This entry gives the calculated shear modulus, elastic constant C13, elastic constant C11 and mean nearest-neighbour distance for 18 crystals of space group P4/mmm, obtained with SevenNet-0 in SevenNet.

```
crystal     shear modulus (GPa)  C13 (GPa)  C11 (GPa)  mean nearest-neighbour distance (Å)
TaRhIr2                    62.3        259        386                               2.7445
Al2RhIr                    40.7        200        254                               2.6048
HfTa2NbMo4                 29.5        181        248                               2.8122
TiNbCo6                    57.0        168        234                               2.5487
LuScAl2O6                 104.2        127        408                               1.9847
KLaRu2O6                   54.4        113        216                               2.1362
EuNb2O6                    50.2        108        347                               2.0744
Al4CuRu                    21.0        101        130                               2.5384
Sr3Hf2NbO9                 79.2         90        313                               2.2276
BaLaNi2O6                  51.4         87        206                               2.1157
LaYNi2O6                   77.9         84        317                               2.0553
InAg2Au                     9.7         81        107                               2.9667
LuGaIn2                    11.1         50         68                               3.1697
Ba2LiGaO4                  32.9         49        127                               2.1257
CaYPS                      38.6         37        126                               2.8412
Cs2BaV4O12                 13.4         25         65                               1.9418
LiBi                        8.8         20         63                               3.1814
Sr2CrHgS4                  13.5         18         69                               2.5130
```

- The table shows a tendency for the shear modulus to be higher when the elastic constant C11 is higher.
- Against the trend, the shear modulus of Al2RhIr is lower than that of KLaRu2O6, 40.7 GPa against 54.4 GPa, although its elastic constant C11 is higher, 254 GPa against 216 GPa.
- The table places LuScAl2O6 at the top in shear modulus with 104.2 GPa and LiBi at the bottom with 8.8 GPa.